**Calculated density and mean nearest-neighbour distance for crystals that contain arsenic**

For 18 crystals that contain arsenic, we calculated the density and mean nearest-neighbour distance with PBE, using VASP 6.6.1. The results are collected in the following table. Keep in mind that the mean atomic mass comes from the chemical formula, not from the calculations.

| crystal | structure | density (g/cm³) | mean nearest-neighbour distance (Å) | mean atomic mass (u) |
|---|---|---|---|---|
| Al3AsP2 | Imm2 | 2.78 | 2.3978 | 36.3 |
| Al5As2P3 | R3m | 2.86 | 2.4063 | 37.8 |
| Be3AsP | Pmm2 | 3.17 | 2.2251 | 26.6 |
| Al4As3P | Pm | 3.19 | 2.4429 | 45.5 |
| CsNaGeAs2 | Ima2 | 3.52 | 2.7933 | 75.7 |
| MgGeAsN | P3m1 | 4.15 | 2.0824 | 46.5 |
| AlGaAsN | Pc | 4.30 | 2.0452 | 46.4 |
| Al3In3Sb2AsP3 | Pmm2 | 4.33 | 2.5250 | 69.7 |
| Al2Ga3As3N2 | R3m | 4.67 | 2.1939 | 51.6 |
| Cu3AsSe2S2 | Cmm2 | 4.95 | 2.3662 | 61.0 |
| AlGa4Sb4As | Cm | 5.01 | 2.6160 | 86.8 |
| Sb4As2PNF2 | Cm | 5.05 | 2.2096 | 72.0 |
| In3Sb2As | Cc | 5.38 | 2.7502 | 110.5 |
| AsSe | rock salt | 5.84 | 2.7967 | 76.9 |
| GaTlAsP | I-4m2 | 6.07 | 2.5075 | 95.0 |
| CaMnBiAs | I4/mmm | 6.42 | 2.8708 | 94.7 |
| AlGaCo2Cu2As2 | Pm | 7.21 | 2.3573 | 61.4 |
| WAs2 | C2/m | 10.65 | 2.5689 | 111.2 |

Crystals with a larger mean nearest-neighbour distance mostly have a higher mean atomic mass as well. This does not hold for Al4As3P and Sb4As2PNF2. The mean nearest-neighbour distance of Al4As3P is larger (2.4429 Å against 2.2096 Å), but its mean atomic mass of 45.5 u is lower than the 72.0 u of Sb4As2PNF2. Compare Al3AsP2 with Al2Ga3As3N2 as well: with 2.3978 Å against 2.1939 Å, Al3AsP2 has the larger mean nearest-neighbour distance, but with 36.3 u against 51.6 u, its mean atomic mass is lower.